The table below lists volume per atom, band gap and formation energy for 10 crystals that contain boron, calculated with PW91 in SIESTA 5.4.2.

| crystal | volume per atom (Å³) | band gap (eV) | formation energy (eV/atom) |
|---|---|---|---|
| AlBP2 (R3m) | 16.430 | 0.721 | −0.305 |
| BC2N (P222_1) | 6.007 | 2.237 | −0.312 |
| AlB2 (P6/mmm) | 8.733 | 0.000 | −0.077 |
| BC2O (P222_1) | 7.241 | 0.000 | −0.031 |
| Al2In3BN6 (P31m) | 12.434 | 0.804 | −0.477 |
| B2SbN (P-4m2) | 12.287 | 0.000 | 0.521 |
| BPC2 (P222_1) | 8.515 | 0.874 | 0.167 |
| AlInB2N4 (P3m1) | 9.548 | 0.903 | −0.540 |
| InBP2 (R3m) | 18.864 | 0.000 | 0.105 |
| In2B3Sb4P (R3m) | 22.818 | 0.000 | 0.237 |

Of all entries, B2SbN has the highest formation energy, at 0.521 eV/atom. AlInB2N4 has the lowest, at −0.540 eV/atom. Crystals with a larger band gap tend to have a lower formation energy, though not without exceptions. BPC2 and AlB2 do not fit the tendency. The band gap of BPC2 is larger (0.874 eV against 0.000 eV), while its formation energy is higher (0.167 eV/atom against −0.077 eV/atom). The 4 crystals that contain aluminium have a mean formation energy of −0.350 eV/atom, the rest a mean of 0.115 eV/atom.

The densities here are from PW91, which usually gives slightly too large volumes and therefore slightly too low densities.